The table lists the change in volume per atom and distance to the site's neighbours of 11 silicon-doped crystals that contain phosphorus, calculated with r2SCAN in VASP 6.6.1.

| crystal | crystal structure | defect | change in volume (%) | mean distance to neighbours (Å) |
|---|---|---|---|---|
| AlAgAs2P2 | C2 | Si-doped, cell of 24 atoms | -0.4 | 2.382 |
| AlGa3P4 | P-4m2 | Si-doped, cell of 32 atoms | 0.5 | 2.394 |
| Ga2AsP | P3m1 | Si-doped, cell of 32 atoms | 0.4 | 2.377 |
| Al5SbAs2P2 | Imm2 | Si-doped, cell of 30 atoms | 0.8 | 2.418 |
| In5As4P | R3m | Si-doped, cell of 30 atoms | -0.2 | 2.568 |
| In2AsP | R3m | Si-doped, cell of 28 atoms | -1.1 | 2.370 |
| Al3InSb2AsP | Pmm2 | Si-doped, cell of 32 atoms | 0.0 | 2.477 |
| AlGa2InP4 | P-42m | Si-doped, cell of 32 atoms | -0.6 | 2.291 |
| GaAlP2 | P-4m2 | Si-doped, cell of 32 atoms | -0.9 | 2.283 |
| Ga3In3As5P | Pmm2 | Si-doped, cell of 24 atoms | -1.1 | 2.376 |
| GaBAsP | R3m | Si-doped, cell of 28 atoms | -1.2 | 2.208 |

Distance to the site's neighbours and change in volume per atom are positively correlated in this set: crystals whose distance to the site's neighbours is larger mostly have a larger change in volume per atom. One exception concerns Si-doped In5As4P and Si-doped AlGa3P4. The distance to the site's neighbours is larger for Si-doped In5As4P (2.568 Å) than for Si-doped AlGa3P4 (2.394 Å), whereas the change in volume per atom is smaller for Si-doped In5As4P (-0.2 %) than for Si-doped AlGa3P4 (0.5 %). For the crystals that contain gallium, 6 in number, the distance to the site's neighbours averages 2.321 Å. The others average 2.443 Å.